### Films with (110) faces and their electron affinity, ionisation energy and minimum direct gap

For 18 films with (110) faces, the electron affinity, ionisation energy and minimum direct gap were obtained from HSEsol calculations carried out with VASP, and the results are collected in the following table. All calculations start from geometries that had been relaxed with PBEsol.

| crystal | crystal structure | film | electron affinity (eV) | ionisation energy (eV) | minimum direct gap (eV) |
|---|---|---|---|---|---|
| LaTaO4(110) | C2/m | 7.7 Å | 1.55 | 7.263 | 5.747 |
| SrTe(110) | rock salt | 4.7 Å | 2.16 | 5.171 | 3.008 |
| SiGe(110) | zinc blende | 3.9 Å, H-capped | 2.62 | 5.468 | 2.851 |
| ZnSe(110) | zinc blende | 10.0 Å | 3.53 | 6.359 | 2.828 |
| ScAlN2(110) | P4/mmm | 8.6 Å | 1.77 | 4.317 | 2.552 |
| CsKSe(110) | half-Heusler | 14.2 Å | 1.52 | 3.949 | 2.519 |
| BaTe(110) | rock salt | 14.7 Å | 2.53 | 4.481 | 2.042 |
| GaB2As3(110) | Cmc2_1 | 16.1 Å | 3.79 | 5.161 | 1.879 |
| AlSb(110) | zinc blende | 8.7 Å | 4.06 | 5.357 | 1.827 |
| GaAs(110) | zinc blende | 12.1 Å | 3.90 | 5.383 | 1.749 |
| MgSiAs2(110) | I-42d | 10.5 Å | 4.15 | 5.697 | 1.544 |
| Sc2Ga3N5(110) | – | 8 Å, Sc at the surface | 1.96 | 3.491 | 1.526 |
| InAs(110) | – | 9 Å, As at the surface | 3.87 | 5.351 | 1.481 |
| In2SbAs(110) | – | 9 Å, Sb at the surface | 3.66 | 4.906 | 1.262 |
| Hg2TeSe(110) | Pmc2_1 | 7.8 Å | 4.37 | 5.587 | 1.220 |
| YScIn2N4(110) | – | 9 Å, Y at the surface | 3.09 | 3.735 | 0.980 |
| TlCuSe2(110) | I-42d | 4.1 Å | 4.53 | 5.434 | 0.903 |
| HgTe(110) | zinc blende | 13.8 Å | 4.48 | 5.297 | 0.819 |

A larger minimum direct gap is usually accompanied by a smaller electron affinity in this table. Not every pair follows the trend. AlSb(110), whose minimum direct gap is larger than that of YScIn2N4(110) (1.827 eV versus 0.980 eV), has an electron affinity of 4.06 eV, which is larger than the 3.09 eV found for YScIn2N4(110). The same irregularity appears in the comparison of ZnSe(110) with Sc2Ga3N5(110), where ZnSe(110) combines the larger minimum direct gap (2.828 eV, against 1.526 eV) with an electron affinity that is larger (3.53 eV, against 1.96 eV). The minimum direct gap is largest for LaTaO4(110), with 5.747 eV, and smallest for HgTe(110), with 0.819 eV. A similar minimum direct gap does not imply a similar electron affinity: MgSiAs2(110) and Sc2Ga3N5(110) have minimum direct gaps of 1.544 eV and 1.526 eV but electron affinities of 4.15 eV and 1.96 eV.